**The density, lattice parameter c and lattice thermal conductivity at 300 K of crystals of space group I-42d that contain selenium**

Here we compare 6 crystals of space group I-42d that contain selenium by their density, lattice parameter c and lattice thermal conductivity at 300 K. The values are not measured but calculated, with PET-MAD-S 1.6 in UPET.

| crystal | density (g/cm³) | c (Å) | lattice thermal conductivity at 300 K (W/(m K)) |
|---|---|---|---|
| SiSe2 | 3.9 | 9.22 | 7 |
| GeSe2 | 4.5 | 9.61 | 4 |
| LiGaSe2 | 4.2 | 10.88 | 9 |
| GaAgSe2 | 5.6 | 10.97 | 1 |
| GaCuSe2 | 5.5 | 11.09 | 6 |
| InCuSe2 | 5.7 | 11.72 | 6 |

Of all the crystals listed, InCuSe2 has the largest lattice parameter c (11.72 Å) and SiSe2 the smallest (9.22 Å). Crystals with a larger lattice parameter c mostly have a higher density as well. The tendency has exceptions. One is LiGaSe2, which has a larger lattice parameter c than GeSe2 (10.88 Å against 9.61 Å) but a density of 4.2 g/cm³, lower than the 4.5 g/cm³ of GeSe2. Although LiGaSe2 and GaAgSe2 are almost alike in lattice parameter c (10.88 Å against 10.97 Å), they are clearly apart in density, with 4.2 g/cm³ and 5.6 g/cm³. The mean lattice parameter c is 10.98 Å for the 3 crystals that contain gallium and 10.18 Å for the rest of the table.